Listed here are 12 films with (11-20) faces together with their surface energy and mean nearest-neighbour distance. The values were computed with PET-MAD-S 1.6 in UPET.

| crystal | crystal structure | film | surface energy (J/m²) | mean nearest-neighbour distance (Å) |
|---|---|---|---|---|
| BaSrI2F2(11-20) | R-3m | 8.5 Å | 0.100 | 2.8538 |
| GaInBiSb(11-20) | R3m | 9.1 Å | 0.375 | 2.7377 |
| AlAg(11-20) | R-3m | 7.3 Å | 1.057 | 2.7358 |
| InAlSb2(11-20) | R3m | 9.1 Å | 0.527 | 2.6950 |
| AlIn2Sb2As(11-20) | P3m1 | 8.8 Å | 0.439 | 2.6427 |
| MgPbSeS(11-20) | R3m | 6.1 Å | 0.631 | 2.5698 |
| GaAlAs2(11-20) | R3m | 10.1 Å | 0.778 | 2.4384 |
| MgZn2CdS4(11-20) | P3m1 | 9.9 Å | 0.477 | 2.3375 |
| GaInBAs3(11-20) | P3m1 | 7.9 Å | 0.385 | 2.2660 |
| Ti2InC(11-20) | P6_3/mmc | 4.7 Å | 2.321 | 2.2589 |
| RhF3(11-20) | R-3c | 12.2 Å | 1.373 | 1.9546 |
| MgZn3O4(11-20) | P3m1 | 8.2 Å | 1.264 | 1.9156 |

The highest surface energy in the table is that of Ti2InC(11-20), at 2.321 J/m², and the lowest is that of BaSrI2F2(11-20), at 0.100 J/m². The data indicate that a smaller mean nearest-neighbour distance is usually found alongside a higher surface energy. AlAg(11-20) and GaInBAs3(11-20) do not follow the tendency. The surface energy is 1.057 J/m² for AlAg(11-20) and 0.385 J/m² for GaInBAs3(11-20), so higher for AlAg(11-20), while the mean nearest-neighbour distance of AlAg(11-20) (2.7358 Å) is larger than that of GaInBAs3(11-20) (2.2660 Å).